Density and volume per atom across crystals that contain oxygen

Table of density and volume per atom for 13 crystals that contain oxygen. The calculations were done in VASP 6.6.1 with PBE. Mean atomic mass comes straight from the formula, not from the calculations.

| crystal | mean atomic mass (u) | density (g/cm³) | volume per atom (Å³) |
|---|---|---|---|
| Sr4Ta2O (P4mm) | 104.1 | 5.74 | 30.1 |
| Hg2O (Cmcm) | 139.1 | 8.33 | 27.7 |
| PbO (wurtzite) | 111.6 | 8.29 | 22.3 |
| Ca2Al2O (P-3m1) | 30.0 | 2.51 | 19.8 |
| ZnCuO (P6_3/mmc) | 48.3 | 4.31 | 18.6 |
| MgNb2O4 (I4/mmm) | 39.2 | 3.50 | 18.6 |
| Bi2TeO4 (I4mm) | 87.1 | 7.92 | 18.3 |
| GaO4 (P4/mmm) | 26.7 | 2.49 | 17.8 |
| Cu4O (P6/mmm) | 54.0 | 5.84 | 15.4 |
| NaLaMnMoO6 (P1) | 40.9 | 4.57 | 14.9 |
| WO3 (P4/nmm) | 58.0 | 6.72 | 14.3 |
| Si2BO3 (P4mm) | 19.2 | 2.68 | 11.9 |
| TiHO (Pmmm) | 21.6 | 4.06 | 8.8 |

Of all crystals in the table, Sr4Ta2O has the largest volume per atom (30.1 Å³) and TiHO the smallest volume per atom (8.8 Å³). Mean atomic mass and volume per atom tend to go up together here: where the mean atomic mass is higher, the volume per atom is mostly larger as well. WO3 and Ca2Al2O don't fit this. The mean atomic mass of WO3 is higher (58.0 u vs. 30.0 u), but its volume per atom of 14.3 Å³ is smaller than the 19.8 Å³ of Ca2Al2O.